**Minimum direct gap and ionisation energy for a set of films with (010) faces that contain oxygen**

Here we list minimum direct gap and ionisation energy for 10 films with (010) faces that contain oxygen. The calculations used LDA and were run in SIESTA. The crystal structures were relaxed with PBEsol before these calculations.

\begin{tabular}{lrrrr}
\hline
crystal & crystal structure & film & minimum direct gap (eV) & ionisation energy (eV) \\
\hline
AuBiO3(010) & Ama2 & 19.8 Å & 0.771 & 5.69 \\
SiGeN2O(010) & Cc & 5.6 Å & 2.133 & 6.55 \\
YTaO4(010) & P2/c & 16.3 Å & 4.110 & 7.81 \\
Y2Hf2O7(010) & C2/m & 14.1 Å & 3.739 & 5.73 \\
Li4TaAlO6(010) & Amm2 & 10.3 Å & 3.333 & 5.44 \\
HfO2(010) & P2\_1/c & 5.2 Å & 2.287 & 4.01 \\
Cd2SnO4(010) & Pbam & 10.0 Å & 0.653 & 6.23 \\
HfZn2SnO6(010) & P2\_1/c & 5.4 Å & 1.701 & 6.38 \\
NbVO5(010) & Cm & 9.3 Å & 1.706 & 6.89 \\
SiGeO4(010) & Cmmm & 9.2 Å & 1.936 & 7.83 \\
\hline
\end{tabular}

The highest ionisation energy belongs to SiGeO4(010) (7.83 eV). The lowest ionisation energy belongs to HfO2(010) (4.01 eV). In this table, the minimum direct gap says little about the ionisation energy. 3 crystals in the table contain hafnium. Their mean ionisation energy is 5.37 eV, against 6.63 eV for the rest.